Computed degree of spin polarisation near the Fermi level, maximum atomic spin moment and Fermi velocity of crystals that contain cobalt

This memo covers 11 crystals that contain cobalt. For each one the table gives degree of spin polarisation near the Fermi level, maximum atomic spin moment and Fermi velocity, as calculated with SCAN in VASP. We did not relax the structures in this step. That had already been done with PBEsol.

```
crystal            degree of spin polarisation (%)  max. spin moment of an atom (μB)  mean Fermi velocity (×10⁵ m/s)
MnCo2Si (Heusler)                              100                               3.1                             5.7
CoNiPd2 (P-6m2)                                 71                               2.2                             3.8
CoPd (CsCl type)                                74                               2.1                             4.5
CoRh (WC type)                                  48                               2.1                             4.6
Co2NiPt (Cmmm)                                  58                               2.0                             4.2
Co2NiPt (C2/m)                                  62                               2.0                             3.6
CoCuRu (P3m1)                                    3                               1.9                             3.8
CoRu (R-3m)                                      6                               1.9                             4.5
ZnCo (WC type)                                  61                               1.8                             4.3
CoRu3 (P-6m2)                                   17                               1.7                             5.1
In2CoCu (P-6m2)                                 20                               1.5                             4.7
```

In most cases a larger maximum atomic spin moment goes along with a higher degree of spin polarisation near the Fermi level. Compare CoCuRu with In2CoCu: CoCuRu has the larger maximum atomic spin moment, 1.9 μB against 1.5 μB, and still its degree of spin polarisation near the Fermi level is lower, 3 % against 20 %. Of all the crystals listed, MnCo2Si has the largest maximum atomic spin moment (3.1 μB) and In2CoCu the smallest (1.5 μB).